# A comparison of minimum direct gaps in crystals that contain scandium

In the following table, 15 crystals that contain scandium are compared by their minimum direct gaps. These values come from calculations with mBJ in VASP. The crystal structures used here had been relaxed beforehand with a different method, PBEsol. The mean atomic mass does not come from the calculations, since it is fixed by the chemical formula.

```
crystal     structure  mean atomic mass (u)  minimum direct gap (eV)
Sc2Ni2SnTe        R3m                 75.60                    0.822
Lu2ScAlO6      P4/mmm                 51.79                    4.487
ScTaO4           P2_1                 48.32                    4.466
ScTaGe2O6      P4/mmm                 46.72                    2.314
ScInO3           P3m1                 41.55                    3.884
Sc3Ga3WO12         R3                 37.89                    4.301
LuScAl2O6       I-42m                 36.99                    4.335
ScGaN2            R3m                 35.67                    3.554
Ca2ScNbO6      P4/mmm                 31.40                    2.350
Sc4C3            R-3m                 30.84                    0.735
LiScS2          P-6m2                 29.00                    1.682
Sc4Al3GaN8         Pm                 27.66                    1.648
ScPO4        I4_1/amd                 23.32                    6.005
Sc2GaB3N6          Cm                 23.01                    2.121
ScAlSi2O7          C2                 21.83                    6.122
```

Among these crystals, the minimum direct gap is largest for ScAlSi2O7 (6.122 eV) and smallest for Sc4C3 (0.735 eV). The mean atomic mass and the minimum direct gap do not seem to be related in any clear way for these crystals.

Although the mean atomic mass of ScPO4 (23.32 u) is almost equal to that of Sc2GaB3N6 (23.01 u), the minimum direct gap differs clearly: 6.005 eV against 2.121 eV. A mean minimum direct gap of 4.252 eV is found for the 9 crystals that contain oxygen, while the other crystals have a mean of 1.760 eV.